This entry collects calculated values of the substitution energy, distance to the site's neighbours and change in volume per atom for 9 iron-doped crystals that contain oxygen. All calculations were carried out in the unnamed code at the PBEsol level.

| crystal | crystal structure | defect | substitution energy (eV) | mean distance to neighbours (Å) | change in volume (%) |
|---|---|---|---|---|---|
| SiO2 | P3_221 | Fe-doped, cell of 27 atoms | 6.479 | 1.7555 | 2.59 |
| BaCu3O4 | Cmmm | Fe-doped, cell of 32 atoms | −1.187 | 1.8329 | 0.06 |
| CoPdO2 | R-3m | Fe-doped, cell of 28 atoms | 0.032 | 1.8846 | −0.53 |
| Mg2VO4 | spinel | Fe-doped, cell of 28 atoms | 2.371 | 1.8946 | 0.37 |
| K6MnO4 | P6_3mc | Fe-doped, cell of 44 atoms | 0.417 | 1.9078 | 1.20 |
| MgZn5Cd2O8 | P3m1 | Fe-doped, cell of 48 atoms | 0.605 | 1.9131 | −0.17 |
| Zn5CdO6 | P3m1 | Fe-doped, cell of 48 atoms | 1.155 | 1.9215 | 0.35 |
| ZnO | zinc blende | Fe-doped, cell of 32 atoms | 1.337 | 1.9398 | 0.37 |
| InGaZnO4 | R3m | Fe-doped, cell of 28 atoms | 1.357 | 1.9644 | 0.62 |

- In general, a higher substitution energy goes together with a larger change in volume per atom in this set, although the relation is not strict.
- An exception is Fe-doped Mg2VO4 compared with Fe-doped K6MnO4: its substitution energy is higher, 2.371 eV against 0.417 eV, yet its change in volume per atom, 0.37 %, is smaller than the 1.20 % of Fe-doped K6MnO4.
- At the upper end of the substitution energy values stands Fe-doped SiO2, with 6.479 eV. At the lower end stands Fe-doped BaCu3O4, with −1.187 eV.